Point defects in crystals that contain germanium and their calculated density of states near the Fermi level, change in volume per atom and distance to the site's neighbours

The table below gives density of states near the Fermi level, change in volume per atom and distance to the site's neighbours for 13 point defects in crystals that contain germanium. All values were obtained from PBE calculations carried out in the unnamed code.

| crystal | crystal structure | defect | DOS within 0.4 eV of the Fermi level (states/eV per atom) | change in volume (%) | mean distance to neighbours (Å) |
|---|---|---|---|---|---|
| GePb3C2 | P3m1 | 12.5% B | 0.229 | −0.2 | 2.386 |
| TiNbSiGe | Cm | Sc-doped, cell of 32 atoms | 0.497 | 0.9 | 2.907 |
| GeSn | Fmmm | 4.17% Zn, +3% biaxial strain in the (001) plane | 0.503 | 0.1 | 2.865 |
| Ni4SiGe3 | Pm | 8.33% Al | 0.316 | −0.3 | 2.447 |
| Si2GeSn | P3m1 | 5.56% Ga | 0.114 | 0.1 | 2.525 |
| Si2GeC | Pmn2_1 | 25% B | 0.089 | 2.7 | 2.016 |
| W3Si4Ge2 | C2/m | Al-doped, cell of 27 atoms | 0.210 | 0.5 | 2.677 |
| Co3Ge2 | P-6m2 | Sn-doped, cell of 30 atoms | 1.069 | 1.6 | 2.626 |
| CoPtSiGe | Pm | 25% Ga | 0.374 | 1.3 | 2.639 |
| Si5GeC4 | Imm2 | P-doped, cell of 30 atoms | 0.103 | −0.5 | 1.826 |
| Mo5Ge3 | I4/mcm | 16.7% In | 0.630 | 3.3 | 2.762 |
| Si2GeSnC2 | P3m1 | Ga-doped, cell of 54 atoms | 0.126 | 0.0 | 2.304 |
| WMoSi3Ge | Amm2 | Cu-doped, cell of 36 atoms | 0.259 | −0.3 | 2.624 |

As a rule, though not without exceptions, the crystals with the higher densities of states near the Fermi level also show the larger distances to the site's neighbours. Ni4SiGe3 with 8.33% Al runs against this trend. Its density of states near the Fermi level is higher than that of Al-doped W3Si4Ge2 (0.316 states/eV per atom against 0.210 states/eV per atom), yet its distance to the site's neighbours is smaller (2.447 Å against 2.677 Å). One more departure from the trend concerns Sn-doped Co3Ge2 and Sc-doped TiNbSiGe, where the crystal with the higher density of states near the Fermi level, Sn-doped Co3Ge2 at 1.069 states/eV per atom against 0.497 states/eV per atom, does not have the expected distance to the site's neighbours: its value of 2.626 Å is smaller than the 2.907 Å found for Sc-doped TiNbSiGe.